# Calculated band gap, electron affinity and mean nearest-neighbour distance of films that contain phosphorus

The table below lists the band gap, electron affinity and mean nearest-neighbour distance of 13 films that contain phosphorus, all of which were calculated with r2SCAN in the unnamed plane-wave code.

```
crystal,crystal structure,film,band gap (eV),electron affinity (eV),mean nearest-neighbour distance (Å)
In2AsP(110),–,"8 Å, As at the surface",1.5,3.78,2.56
AlGa2P3(010),–,"12 Å, P at the surface",1.5,4.31,2.34
Al6As5P(010),Cm,12.1 Å,1.4,4.25,2.41
HgP4(010),P2_1/c,7.8 Å,0.6,4.45,2.27
Ga2In3As3P2(11-20),R3m,8.2 Å,1.5,3.83,2.47
Al3As2P(11-20),P3m1,10.0 Å,1.2,4.48,2.39
AlGa2SbP2(010),–,"12 Å, Sb at the surface",0.5,4.13,2.38
ZnP2(100),Pna2_1,18.4 Å,1.6,3.56,2.23
OsP2(010),Pnnm,14.7 Å,0.7,4.86,2.26
Ga4SbAsP2(11-20),R3m,4.1 Å,1.9,3.61,2.35
Ga5AsP3N(100),Imm2,3.8 Å,0.9,4.29,2.18
AlGaInP3(010),Imm2,9.9 Å,1.3,4.29,2.38
In2PN(11-20),P3m1,3.9 Å,1.9,3.66,2.16
```

The largest mean nearest-neighbour distance in the table belongs to In2AsP(110) (2.56 Å), and the smallest to In2PN(11-20) (2.16 Å). As far as this table shows, the band gap and the mean nearest-neighbour distance vary independently of each other.